Computed values for carbon vacancies: outward shift of the neighbours, maximum shift of a host atom and defect formation energy

Calculations with PBEsol in VASP give the outward shift of the neighbours, maximum shift of a host atom and defect formation energy of the 6 carbon vacancies listed in the table below.

```
crystal    crystal structure                                                              defect  mean outward shift of neighbours (Å)  max. shift of a host atom (Å)  defect formation energy (eV)
SiC                NiAs type                                         C vacancy, cell of 35 atoms                                 0.058                            0.1                          1.91
Si2GeSnC2               P3m1                          C vacancy (next to 4 Si), cell of 23 atoms                                −0.248                            1.3                         −0.72
Si7C                   P-4m2                                         C vacancy, cell of 31 atoms                                −0.002                            0.4                          0.45
C                   I4_1/amd  C vacancy, −1% biaxial strain in the (001) plane, cell of 31 atoms                                 0.101                            0.1                          6.62
Ta4NbC5                 R-3m                           C vacancy (site 1 of 3), cell of 39 atoms                                 0.045                            0.1                          0.50
ZrHfAl4C5                R3m                           C vacancy (site 5 of 5), cell of 32 atoms                                 0.090                            0.5                          0.28
```

On the whole, the maximum shift of a host atom is smaller where the defect formation energy is higher. This is a tendency, not a strict law. The defect energies assume neutral defects, with atoms exchanged with the pure elements.